This table holds the defect formation energy, maximum shift of a host atom and outward shift of the neighbours that I calculated for 8 point defects in crystals that contain gallium. The calculations were done with MACE-MPA-0 in MACE.

| crystal | crystal structure | defect | defect formation energy (eV) | max. shift of a host atom (Å) | mean outward shift of neighbours (Å) |
|---|---|---|---|---|---|
| AlGa2InO6 | Cm | O vacancy (next to 1 Al, 2 Ga and 1 In), cell of 29 atoms | 4.15 | 0.49 | -0.027 |
| GaCuSe2 | I-42d | Ga vacancy, cell of 31 atoms | 2.20 | 0.15 | -0.137 |
| Al2GaB2As5 | Imm2 | As-on-Al antisite (site 2 of 2), cell of 50 atoms | 1.60 | 0.09 | 0.060 |
| GaIn4Sb3As2 | Cm | Ga-on-Sb antisite (site 3 of 3), cell of 30 atoms | 0.67 | 0.21 | -0.175 |
| GaP | zinc blende | Ga-on-P antisite, cell of 32 atoms | 0.64 | 0.03 | 0.027 |
| Hf6Ga2Fe | P-62m | Ga-on-Hf antisite (13-fold site), cell of 27 atoms | 0.61 | 0.10 | 0.004 |
| AlGaInAs3 | Pm | Al-on-Ga antisite (site 1 of 2), cell of 24 atoms | -0.25 | 0.02 | -0.019 |
| AlGa2InP4 | P-4m2 | Al-on-In antisite, cell of 32 atoms | -0.79 | 0.14 | -0.138 |

I find the largest outward shift of the neighbours for the As-on-Al antisite in Al2GaB2As5 (0.060 Å) and the smallest for the Ga-on-Sb antisite in GaIn4Sb3As2 (-0.175 Å). As a rule, the maximum shift of a host atom is smaller where the outward shift of the neighbours is larger, though not in every case. An exception is the O vacancy in AlGa2InO6: its outward shift of the neighbours (-0.027 Å) is larger than that of the Al-on-In antisite in AlGa2InP4 (-0.138 Å), yet its maximum shift of a host atom (0.49 Å) is larger than that of the Al-on-In antisite in AlGa2InP4 (0.14 Å). Averaged over the 4 crystals that contain indium, the outward shift of the neighbours is -0.090 Å, against -0.012 Å for the remaining ones.

The pure elements serve as the source and sink of exchanged atoms, and the defects are neutral.